### Results for crystals of space group Amm2: band gaps

This table holds calculated values of the band gaps for 8 crystals of space group Amm2, obtained with WC in GPAW. For the structures, we rely on a prior relaxation with PBE. The mean atomic mass in the table is not a result of the calculations but follows from the formula.

```
crystal	band gap (eV)	mean atomic mass (u)
NaLiTa2O6	2.50	48.8
ZrTiPb2O6	2.18	64.9
KNbO3	2.15	36.0
Na5LiS6	0.66	26.2
CrWSi2Ge2	0.00	72.9
Pd4Pt2Si3	0.00	100.0
Mg14ZnAl	0.00	27.0
Mg14ZnIn	0.00	32.5
```

Of the crystals in the table, 3 contain oxygen. Their mean band gap is 2.28 eV, that of the others 0.13 eV. We find no clear connection between the mean atomic mass and the band gap of these crystals.

Not every crystal here is known to exist outside of calculations, and this kind of calculation cannot settle whether it can be made.